Calculated minimum direct gaps are given here for 11 crystals that contain hafnium. The method is MS2, and the program is VASP 6.6.1. These calculations start from structures relaxed with PBE. Mean atomic masses come from the chemical formula alone.

| crystal | structure | mean atomic mass (u) | minimum direct gap (eV) |
|---|---|---|---|
| HfCrN2 | P-6 | 65 | 0.4 |
| HfTiO4 | P-4m2 | 48 | 2.8 |
| Hf3TiO8 | C2/m | 59 | 2.8 |
| HfTiO4 | Pc | 48 | 3.3 |
| BaHfAl2O6 | R32 | 47 | 3.3 |
| CsYHf2O6 | P4/mmm | 67 | 3.5 |
| Sr2HfTiO6 | Amm2 | 50 | 3.5 |
| HfO2 | fluorite | 70 | 3.9 |
| HfO2 | rutile | 70 | 4.0 |
| HfO2 | Pca2_1 | 70 | 4.7 |
| HfO2 | I4_1/amd | 70 | 4.9 |

Crystals with a higher mean atomic mass mostly have a larger minimum direct gap as well. The rule has exceptions. The tendency fails for HfCrN2 and HfTiO4 (Pc). The mean atomic mass is 65 u for HfCrN2 and 48 u for HfTiO4 (Pc). The minimum direct gap is 0.4 eV for HfCrN2 and 3.3 eV for HfTiO4 (Pc), so that of HfCrN2 is smaller.